**Results for crystals that contain gallium: volume per atom, formation energy and density**

For 13 crystals that contain gallium, volume per atom, formation energy and density were calculated with r2SCAN+D4 using the unnamed plane-wave code. The results are given below. Unlike the other quantities, the mean atomic mass requires no calculation of the crystal. It is fixed by the formula.

| crystal | volume per atom (Å³) | mean atomic mass (u) | formation energy (eV/atom) | density (g/cm³) |
|---|---|---|---|---|
| GaIn2As3 (P3m1) | 26.29 | 87.4 | -0.370 | 5.52 |
| Ga3InSe4 (P3m1) | 25.85 | 80.0 | -0.658 | 5.14 |
| Ga2In2Se3S (P3m1) | 26.31 | 79.8 | -0.676 | 5.03 |
| AlGaTeSe (P3m1) | 27.89 | 75.8 | -0.569 | 4.51 |
| GaIn3P4 (Pmm2) | 24.04 | 67.3 | -0.388 | 4.65 |
| GaIn2P3 (P3m1) | 23.66 | 65.4 | -0.382 | 4.59 |
| AlGaIn2P4 (Cm) | 22.68 | 56.3 | -0.484 | 4.12 |
| GaBSbN (P-6m2) | 19.04 | 54.1 | 0.584 | 4.72 |
| Ga2PN (Pmn2_1) | 15.20 | 46.1 | -0.378 | 5.04 |
| GaN (WC type) | 9.78 | 41.9 | 0.286 | 7.11 |
| GaCuO2 (R-3m) | 10.78 | 41.3 | -1.543 | 6.36 |
| AlGaS3 (R3c) | 17.50 | 38.6 | -1.013 | 3.66 |
| Ga2O3 (Cmcm) | 9.13 | 37.5 | -1.871 | 6.82 |

Crystals with a higher mean atomic mass mostly have a larger volume per atom as well. Compare GaIn2As3 (mean atomic mass 87.4 u, volume per atom 26.29 Å³) with AlGaTeSe (mean atomic mass 75.8 u, volume per atom 27.89 Å³). Here the crystal with the higher mean atomic mass has the smaller volume per atom. Another exception occurs for GaN relative to AlGaS3. Mean atomic mass: 41.9 u for GaN, 38.6 u for AlGaS3, so the mean atomic mass of GaN is higher. Volume per atom: 9.78 Å³ for GaN, 17.50 Å³ for AlGaS3, so the volume per atom of GaN is smaller. The largest value of volume per atom is found for AlGaTeSe, the smallest for Ga2O3. The two values are 27.89 Å³ and 9.13 Å³. For the subset of 6 crystals that contain indium, the average volume per atom is 24.80 Å³. The complementary subset averages 15.62 Å³.